### Results for crystals that contain thorium: bulk modulus and Young's modulus

We computed the bulk modulus and Young's modulus of 6 crystals that contain thorium at the PBEsol level in the unnamed code, and the table gathers the values.

| crystal | bulk modulus (GPa) | Young's modulus (GPa) |
|---|---|---|
| ThBi (NiAs type) | 72 | 69.1 |
| ThBi (CsCl type) | 82 | 83.2 |
| ThZr2O6 (C2/m) | 141 | 149.1 |
| ThZrTiO6 (Cm) | 149 | 157.1 |
| ThLaPt4Si4 (Cmmm) | 159 | 129.6 |
| ThPt2Si2 (Fmmm) | 176 | 151.8 |

- As a rule, though not a strict one, the bulk modulus increases along with the Young's modulus.
- One departure concerns ThZr2O6 and ThLaPt4Si4. With 149.1 GPa, ThZr2O6 has a higher Young's modulus than ThLaPt4Si4 with 129.6 GPa, but its bulk modulus is lower: 141 GPa compared with 159 GPa.
- The Young's modulus is highest for ThZrTiO6 (157.1 GPa) and lowest for ThBi (NiAs type) (69.1 GPa).